**Calculated values of mean nearest-neighbour distance and formation energy for crystals of four elements**

I ran MACE-MPA-0 calculations in MACE for 14 crystals of four elements, and the table gives the mean nearest-neighbour distance and formation energy that came out of them. The mean atomic mass is given by the formula and does not depend on the calculations.

\begin{tabular}{lrrrr}
\hline
crystal & structure & mean atomic mass (u) & mean nearest-neighbour distance (Å) & formation energy (eV/atom) \\
\hline
CaEuTi2O6 & P4/mmm & 38.38 & 2.117 & -3.26 \\
SrTaNiAs2 & I-4m2 & 95.42 & 2.691 & -0.65 \\
Ga4InSb4As & R3m & 95.57 & 2.652 & -0.15 \\
GaIn2Bi2P & I-4m2 & 124.72 & 2.699 & -0.03 \\
ZnGa2SnO6 & P-6m2 & 41.95 & 2.010 & -1.52 \\
NaCdHBr2 & Pmmm & 59.24 & 2.561 & -0.90 \\
NiPdRuSi6 & P3m1 & 48.30 & 2.400 & -0.29 \\
GaInTeSe & P4\_2/mcm & 97.78 & 2.764 & -0.41 \\
NiPt7Si5Ge3 & Pm & 111.41 & 2.428 & -0.59 \\
Mg2Zn3CdS6 & P3m1 & 45.79 & 2.399 & -0.97 \\
AlIn2As2P & P3m1 & 72.91 & 2.535 & -0.30 \\
CaNb2PbO6 & P4mm & 52.91 & 2.148 & -2.46 \\
SrHf2PbO6 & Amm2 & 74.78 & 2.175 & -3.14 \\
PdPtSiGe & Pmn2\_1 & 100.55 & 2.474 & -0.56 \\
\hline
\end{tabular}

- Of all the crystals here, GaInTeSe has the largest mean nearest-neighbour distance (2.764 Å), while ZnGa2SnO6 has the smallest (2.010 Å).
- A larger mean nearest-neighbour distance usually goes with a higher formation energy here.
- The tendency does not hold for SrTaNiAs2 and NiPdRuSi6. The mean nearest-neighbour distance of SrTaNiAs2 is 2.691 Å and that of NiPdRuSi6 is 2.400 Å, but the formation energy of SrTaNiAs2, -0.65 eV/atom, is lower than the -0.29 eV/atom of NiPdRuSi6.
- Comparing GaInTeSe with Ga4InSb4As gives another exception. With 2.764 Å against 2.652 Å, the mean nearest-neighbour distance of GaInTeSe is larger, whereas its formation energy is lower: -0.41 eV/atom against -0.15 eV/atom.